Table of mean nearest-neighbour distance, elastic constant C44, Poisson's ratio and band gap for crystals that contain chlorine

For 12 crystals that contain chlorine, the mean nearest-neighbour distance, elastic constant C44, Poisson's ratio and band gap were computed with LDA, using Quantum ESPRESSO. The results are given in the table.

<table>
<tr><th>crystal</th><th>structure</th><th>mean nearest-neighbour distance (Å)</th><th>C44 (GPa)</th><th>Poisson's ratio</th><th>band gap (eV)</th></tr>
<tr><td>CsCl</td><td>CsCl type</td><td>3.44</td><td>13.87</td><td>0.260</td><td>5.0</td></tr>
<tr><td>Ba2AsCl</td><td>R-3m</td><td>3.20</td><td>24.24</td><td>0.264</td><td>0.8</td></tr>
<tr><td>KCl</td><td>CsCl type</td><td>3.14</td><td>12.15</td><td>0.267</td><td>5.2</td></tr>
<tr><td>BaCl2</td><td>fluorite</td><td>3.09</td><td>11.92</td><td>0.341</td><td>5.3</td></tr>
<tr><td>CsCaCl3</td><td>cubic perovskite</td><td>2.84</td><td>10.98</td><td>0.280</td><td>5.3</td></tr>
<tr><td>RbCaCl3</td><td>cubic perovskite</td><td>2.82</td><td>8.74</td><td>0.295</td><td>4.8</td></tr>
<tr><td>CaCl2</td><td>fluorite</td><td>2.82</td><td>8.50</td><td>0.346</td><td>4.5</td></tr>
<tr><td>Ca2PCl</td><td>R-3m</td><td>2.81</td><td>27.13</td><td>0.242</td><td>1.1</td></tr>
<tr><td>CaTlCl3</td><td>cubic perovskite</td><td>2.80</td><td>6.73</td><td>0.325</td><td>3.8</td></tr>
<tr><td>AgCl</td><td>rock salt</td><td>2.67</td><td>4.30</td><td>0.439</td><td>0.6</td></tr>
<tr><td>LiCl</td><td>rock salt</td><td>2.48</td><td>28.16</td><td>0.225</td><td>6.5</td></tr>
<tr><td>MgCl2</td><td>R-3m</td><td>2.47</td><td>5.93</td><td>0.267</td><td>5.4</td></tr>
</table>

LiCl has the highest elastic constant C44 in the table (28.16 GPa), and AgCl the lowest (4.30 GPa). Crystals with a higher Poisson's ratio mostly have a lower elastic constant C44, though this is a tendency and not a strict rule.

BaCl2 and MgCl2 go against this trend. BaCl2 has the higher Poisson's ratio of the two (0.341 against 0.267), yet its elastic constant C44 (11.92 GPa) is higher than that of MgCl2 (5.93 GPa). With Poisson's ratios of 0.264 and 0.267, Ba2AsCl and KCl are hardly different in this respect. Their elastic constants C44, 24.24 GPa and 12.15 GPa, are clearly apart.